Here are 15 crystals with the cubic perovskite structure. Their minimum direct gap and lattice parameter a were calculated with AM05 in Quantum ESPRESSO. Mean atomic mass comes straight from the formula, not from the calculations.

```
crystal,minimum direct gap (eV),a (Å),mean atomic mass (u)
CaSiO3,4.9,3.5803,23
CaTiO3,2.3,3.8503,27
SrTiO3,2.2,3.9004,37
PbTiO3,1.6,3.9272,61
LiNbO3,2.5,3.9343,30
KMgF3,7.3,4.0236,24
CaSnO3,2.6,4.0297,41
KZnF3,5.3,4.0822,32
BaZrO3,3.3,4.1955,55
CsGeCl3,0.8,5.2619,62
CsGeBr3,0.5,5.5200,89
CsPbCl3,2.0,5.6657,89
CsCaBr3,4.7,5.7123,83
CsGeI3,0.4,5.8983,117
CsPbBr3,1.6,5.9436,116
```

- The lattice parameter a ranges from 3.5803 Å for CaSiO3 to 5.9436 Å for CsPbBr3.
- Crystals with a higher mean atomic mass mostly have a larger lattice parameter a too.
- One exception is PbTiO3. Its mean atomic mass is higher than that of KZnF3 (61 u vs 32 u), but its lattice parameter a is smaller (3.9272 Å vs 4.0822 Å).
- KMgF3 and SrTiO3 go against the trend too. The mean atomic mass is higher for SrTiO3 (37 u against 24 u), but the lattice parameter a of SrTiO3 is smaller (3.9004 Å against 4.0236 Å).
- For the 6 entries that contain caesium, the lattice parameter a averages 5.6670 Å. The remaining ones average 3.9471 Å.